The table lists the formation energy, bulk modulus, shear modulus and Debye temperature of 9 crystals of space group P2/m that contain platinum, as calculated with PET-OMat-S in UPET.

```
crystal,formation energy (eV/atom),bulk modulus (GPa),shear modulus (GPa),elastic Debye temperature (K)
FeNiPt2,-0.1312,139.7,92.62,339
CoPtRu2Si8,-0.3779,157.9,37.59,334
MnNi2Pt3,-0.2112,184.6,90.46,336
Co5Pt,-0.0052,169.3,94.78,418
Mn3Co2Ni4Pt3,-0.1205,188.1,83.45,376
Fe2NiPt,-0.0888,164.6,82.75,374
Fe5Ni3Pt2,-0.1106,172.6,84.42,392
MnFe2Pt3,-0.2743,178.2,78.37,318
CoNi2Pt3,-0.1017,194.2,89.54,334
```

Co5Pt shows the highest Debye temperature of the table and MnFe2Pt3 the lowest. Where the Debye temperature is higher, the formation energy is usually higher too. Not all crystals follow this pattern. For FeNiPt2, the Debye temperature is 339 K and thus higher than the 334 K of CoNi2Pt3, while the formation energy of FeNiPt2 (-0.1312 eV/atom) is lower than that of CoNi2Pt3 (-0.1017 eV/atom). Although the Debye temperature is almost equal for CoPtRu2Si8 (334 K) and MnNi2Pt3 (336 K), the formation energy differs clearly, at -0.3779 eV/atom against -0.2112 eV/atom.